Below you'll find volume per atom, density and band gap for 16 crystals of space group C2/m. These are calculated values. I used CP2K with PBE+D3. The mean atomic mass column comes straight from the formula, not from the calculations.

| crystal | volume per atom (Å³) | density (g/cm³) | mean atomic mass (u) | band gap (eV) |
|---|---|---|---|---|
| GeSiC2 | 11.281 | 4.6 | 31 | 0.00 |
| In2Si2O7 | 12.326 | 4.9 | 36 | 2.64 |
| ZnSnO3 | 13.177 | 5.8 | 46 | 1.19 |
| GePbF8 | 13.829 | 5.2 | 43 | 1.55 |
| CdCu2SnO4 | 14.507 | 6.0 | 53 | 0.00 |
| BaSr3F8 | 17.735 | 4.3 | 46 | 6.62 |
| Al2S3 | 18.737 | 2.7 | 30 | 1.61 |
| La5AsN4 | 20.799 | 6.6 | 83 | 0.00 |
| AuSbS2 | 21.380 | 7.4 | 96 | 0.00 |
| Se | 22.634 | 5.8 | 79 | 0.00 |
| MgCdCl4 | 24.032 | 3.2 | 46 | 3.78 |
| BiS2 | 24.559 | 6.2 | 91 | 1.05 |
| Sb2S3 | 25.312 | 4.5 | 68 | 0.66 |
| CaCdCl4 | 26.418 | 3.1 | 49 | 3.64 |
| NaTlSb2Te4 | 32.717 | 6.2 | 123 | 0.45 |
| Bi4AsTe4I | 34.146 | 7.5 | 155 | 0.00 |

There is a rough inverse trend. A larger band gap mostly comes with a lower density. It doesn't hold for every pair. BiS2 has a band gap of 1.05 eV and GeSiC2 one of 0.00 eV. Still, the density of BiS2 (6.2 g/cm³) is higher than that of GeSiC2 (4.6 g/cm³).